## Calculated Fermi velocity, density of states near the Fermi level and formation energy of crystals of space group I4/mmm

The Fermi velocity, density of states near the Fermi level and formation energy of 9 crystals of space group I4/mmm were computed at the PBE level with CP2K. The table below gives the results.

<table>
<tr><th>crystal</th><th>mean Fermi velocity (×10⁵ m/s)</th><th>DOS within 0.2 eV of the Fermi level (states/eV per atom)</th><th>formation energy (eV/atom)</th></tr>
<tr><td>TaGa2Ni</td><td>2.2</td><td>1.308</td><td>0.0336</td></tr>
<tr><td>Ni3Os</td><td>2.2</td><td>1.351</td><td>0.1325</td></tr>
<tr><td>Ti2Cd</td><td>2.7</td><td>0.665</td><td>-0.0728</td></tr>
<tr><td>TiGe2</td><td>4.3</td><td>0.922</td><td>-0.2352</td></tr>
<tr><td>ZnRe2</td><td>5.1</td><td>0.381</td><td>0.1504</td></tr>
<tr><td>LiTlPd2</td><td>9.6</td><td>0.256</td><td>-0.3408</td></tr>
<tr><td>LiZn2Tl</td><td>11.1</td><td>0.319</td><td>-0.0091</td></tr>
<tr><td>LiAl3</td><td>11.2</td><td>0.322</td><td>-0.0891</td></tr>
<tr><td>Ag2Hg</td><td>12.0</td><td>0.284</td><td>0.0479</td></tr>
</table>

- The highest density of states near the Fermi level in the table belonged to Ni3Os (1.351 states/eV per atom), the lowest to LiTlPd2 (0.256 states/eV per atom).
- Where the density of states near the Fermi level was higher, the Fermi velocity was usually lower.
- An exception appeared between LiAl3 and LiTlPd2. The density of states near the Fermi level was 0.322 states/eV per atom for LiAl3 and 0.256 states/eV per atom for LiTlPd2, but the Fermi velocity was 11.2 ×10⁵ m/s and 9.6 ×10⁵ m/s, so the Fermi velocity of LiAl3 was higher.
- The 3 crystals that contain lithium had a mean density of states near the Fermi level of 0.299 states/eV per atom. The others had a mean of 0.819 states/eV per atom.